## Calculated work function and density of states near the Fermi level of films with (110) faces

Each row of the table is one of 12 films with (110) faces. The work function and density of states near the Fermi level are given for each. The calculations used PBEsol and were run in GPAW.

| crystal | crystal structure | film | work function (eV) | DOS within 0.2 eV of the Fermi level (states/eV per atom) |
|---|---|---|---|---|
| MnAl2Pt3(110) | – | 13 Å, Mn at the surface | 4.8 | 0.492 |
| TiAlCoIr(110) | – | 8 Å, Ti at the surface | 4.7 | 0.788 |
| HfTiC2(110) | P4/mmm | 8.9 Å | 4.2 | 0.176 |
| RhPb(110) | CsCl type | 7.0 Å | 4.3 | 0.716 |
| NiCuSe2S2(110) | P2/m | 5.8 Å | 5.1 | 0.603 |
| NiAu2Sn3(110) | – | 15 Å, Ni at the surface | 4.3 | 0.530 |
| In(110) | bcc | 13.2 Å | 3.9 | 0.563 |
| CoNiPd2(110) | Pmm2 | 6.4 Å | 5.2 | 1.314 |
| PtRh(110) | P4/mmm | 11.6 Å | 5.5 | 1.786 |
| Al2Ni3Sn(110) | – | 12 Å, Sn at the surface | 4.3 | 0.498 |
| CoPt(110) | P4/mmm | 5.6 Å | 5.3 | 1.665 |
| NiCu(110) | P4/mmm | 10.5 Å | 5.0 | 1.632 |

In this set, PtRh(110) has the highest density of states near the Fermi level: 1.786 states/eV per atom. HfTiC2(110) lies at the other end, with 0.176 states/eV per atom. A rough rule holds in this set. A larger work function tends to come with a higher density of states near the Fermi level. Treat it as a tendency only.

The trend does not hold for every pair. Compare MnAl2Pt3(110) with RhPb(110). The work function of MnAl2Pt3(110) is 4.8 eV, that of RhPb(110) is 4.3 eV. But the density of states near the Fermi level of MnAl2Pt3(110) is lower, at 0.492 states/eV per atom against 0.716 states/eV per atom. In this table, 3 crystals contain platinum. Their mean density of states near the Fermi level is 1.314 states/eV per atom. The remaining crystals average 0.758 states/eV per atom.